This file holds band gap and volume per atom for 7 crystals of three elements. The values come from r2SCAN+rVV10 calculations run in the unnamed code. The column for mean atomic mass is taken from the formula. No calculation was needed for it.

| crystal | structure | mean atomic mass (u) | band gap (eV) | volume per atom (Å³) |
|---|---|---|---|---|
| TmInAu2 | Heusler | 169 | 0.00 | 20.48 |
| CeCo2Si2 | I4/mmm | 63 | 0.00 | 14.81 |
| Nb6CoRh | Pm-3 | 90 | 0.00 | 16.49 |
| SnPbO2 | P4mm | 89 | 0.74 | 18.32 |
| Ir3RuSi8 | C2/m | 75 | 0.00 | 15.08 |
| AlNi4Ge3 | Im-3m | 60 | 0.00 | 12.13 |
| Ti3Ru2Mo | P4/mmm | 74 | 0.00 | 14.72 |

In most cases, the volume per atom is larger where the mean atomic mass is higher. This is a tendency, not a rule. Nb6CoRh is an exception. Its mean atomic mass is higher than that of SnPbO2 (90 u against 89 u). Yet its volume per atom is smaller: 16.49 Å³ against 18.32 Å³. TmInAu2 has the largest volume per atom in the table, 20.48 Å³. AlNi4Ge3 has the smallest volume per atom, 12.13 Å³.